Calculations with r2SCAN in the unnamed code give the maximum gap near the Fermi level and distance to the site's neighbours shown here. The set holds 19 silicon-doped crystals that contain germanium.

\begin{tabular}{lrrrr}
\hline
crystal & crystal structure & defect & max. gap near the Fermi level (eV) & mean distance to neighbours (Å) \\
\hline
Mg2GeO4 & spinel & Si-doped, cell of 56 atoms & 4.3 & 1.6698 \\
CdGeP2 & I-42d & Si-doped, cell of 40 atoms & 1.3 & 2.2630 \\
Ge2N2O & Cmc2\_1 & Si-doped, cell of 40 atoms & 3.5 & 1.7086 \\
GeBi2O5 & Cmc2\_1 & Si-doped, cell of 32 atoms & 3.1 & 1.6420 \\
ZnAg2GeTe4 & I-4 & Si-doped, cell of 32 atoms & 0.5 & 2.5461 \\
ZnGeAs2 & I-42d & Si-doped, cell of 40 atoms & 0.7 & 2.3734 \\
GeS2 & I-42d & Si-doped, cell of 48 atoms & 3.0 & 2.1369 \\
Cu2HgGeS4 & Pmn2\_1 & Si-doped, cell of 32 atoms & 0.5 & 2.1526 \\
Sc2Ge2O7 & C2/m & Si-doped, cell of 33 atoms & 5.1 & 1.6360 \\
In2Ge2O7 & Fd-3m & Si-doped, cell of 44 atoms & 2.1 & 1.7978 \\
ZnCu2GeS4 & Pmn2\_1 & Si-doped, cell of 32 atoms & 1.1 & 2.1544 \\
ZnGeN2 & Pna2\_1 & Si-doped, cell of 32 atoms & 0.7 & 2.2550 \\
MgGeP2 & I-42d & Si-doped, cell of 40 atoms & 1.7 & 2.2567 \\
Zn2GeSnAs4 & I-4 & Si-doped, cell of 40 atoms & 0.6 & 2.3872 \\
BeCdGe2As4 & I-4 & Si-doped, cell of 40 atoms & 0.7 & 2.3931 \\
GeSe2 & I-42d & Si-doped, cell of 48 atoms & 2.0 & 2.2857 \\
MgGa2GeN4 & I-4 & Si-doped, cell of 40 atoms & 2.5 & 1.7742 \\
CaGe2O5 & Pbam & Si-doped, cell of 32 atoms & 3.8 & 1.7515 \\
Ge & P6\_3/mmc & Si-doped, cell of 32 atoms & 0.3 & 2.4207 \\
\hline
\end{tabular}

Distance to the site's neighbours and maximum gap near the Fermi level tend to move in opposite directions. Where the distance to the site's neighbours is larger, the maximum gap near the Fermi level is mostly smaller. Take Si-doped GeSe2 and Si-doped Cu2HgGeS4. Si-doped GeSe2 has the larger distance to the site's neighbours, 2.2857 Å against 2.1526 Å. But its maximum gap near the Fermi level is larger, 2.0 eV against 0.5 eV. Distance to the site's neighbours spans from 1.6360 Å for Si-doped Sc2Ge2O7 to 2.5461 Å for Si-doped ZnAg2GeTe4. So Si-doped ZnAg2GeTe4 has the largest distance to the site's neighbours and Si-doped Sc2Ge2O7 the smallest distance to the site's neighbours.